The change in volume per atom and maximum atomic spin moment shown here for 8 arsenic-doped crystals come from PBEsol calculations run in the unnamed plane-wave code.

```
crystal,crystal structure,defect,change in volume (%),max. spin moment of an atom (μB)
CsAgC2,P4_2/mmc,"As-doped, cell of 32 atoms",-0.588,0.2
Mg2Zn3S5,R3m,"As-doped, cell of 30 atoms",1.181,0.3
Y2O3,Ia-3,"As-doped, cell of 40 atoms",2.515,0.3
TiZnO3,R3c,"As-doped, cell of 40 atoms",5.047,0.3
Mg2SeS,P-4m2,"As-doped, cell of 32 atoms",0.340,0.3
ZnS,P6_3mc,"As-doped, cell of 32 atoms",1.934,0.3
BaTiO3,Amm2,"As-doped, cell of 40 atoms",5.147,0.4
Mg2VO4,spinel,"As-doped, cell of 28 atoms",5.654,1.0
```

In most cases, the crystals whose maximum atomic spin moment is larger also have a larger change in volume per atom.